# Crystals of space group Imma, calculated band gap on the k-point mesh and volume per atom

For 11 crystals of space group Imma, band gap on the k-point mesh and volume per atom were calculated with PBE+U using VASP and are tabulated below. A gap below 0.1 eV counts as zero.

| crystal | gap on the k-point mesh (eV) | volume per atom (Å³) |
|---|---|---|
| LiCoPtO4 | 1.84 | 10.56 |
| CrCoRuO4 | 0.00 | 10.91 |
| Y2CoAsO7 | 1.38 | 11.56 |
| Dy2CrSbO7 | 1.89 | 12.40 |
| TlNi3F7 | 3.24 | 13.20 |
| GdNi3Si2 | 0.00 | 14.19 |
| K2MgCrF7 | 4.03 | 14.76 |
| KMnF3 | 4.05 | 15.35 |
| RbCoRhF6 | 1.14 | 16.04 |
| CsMgMnF6 | 1.94 | 16.11 |
| SmEu2Al | 0.00 | 33.25 |

The mean band gap on the k-point mesh is 2.88 eV among the 5 crystals that contain fluorine and 0.85 eV among the others. Band gap on the k-point mesh and volume per atom show no clear relation in this table.